Here you find 14 point defects in crystals that contain tantalum. For each of them, the outward shift of the neighbours and defect formation energy were calculated with PET-MAD-S 1.6 in UPET, and the table shows the results.

```
crystal	crystal structure	defect	mean outward shift of neighbours (Å)	defect formation energy (eV)
TaMo7N8	P3m1	N vacancy (site 4 of 4), cell of 31 atoms	0.0	2.2
TaAgS3	Cmcm	Ta vacancy, cell of 29 atoms	0.1	5.7
Ti2TaAl5	P4/mmm	Ta-on-Ti antisite (next to 12 Al), cell of 32 atoms	0.0	0.7
Ta5NbC3N3	Imm2	C-on-N antisite (next to 5 Ta), cell of 36 atoms	0.0	2.1
Ti3TaSi2Ge2	Pmmm	Ta vacancy, cell of 31 atoms	-0.1	0.7
TiTaSi2	P-6m2	Ta-on-Ti antisite, cell of 36 atoms	0.0	0.3
TaAl4Ir5	P4/mmm	Ta-on-Al antisite (site 1 of 2), cell of 40 atoms	0.0	1.3
TaNbC2	R-3m	Ta vacancy, cell of 27 atoms	0.0	3.9
HfTa2C3	Immm	Ta vacancy, cell of 29 atoms	0.1	5.2
Ti2TaRu3	P4/mmm	Ta-on-Ti antisite, cell of 24 atoms	0.0	1.0
Ta6InSn	Pm-3	Sn vacancy, cell of 31 atoms	-0.1	4.1
TaWN2	Pmm2	Ta vacancy, cell of 31 atoms	0.1	-0.4
Ta8C5	R-3m	Ta vacancy (3-fold site), cell of 25 atoms	0.0	4.0
Ta3NbSi4C8	P3m1	Nb-on-Si antisite (site 2 of 4), cell of 48 atoms	0.1	0.8
```

For these crystals, knowing the defect formation energy tells you little about the outward shift of the neighbours.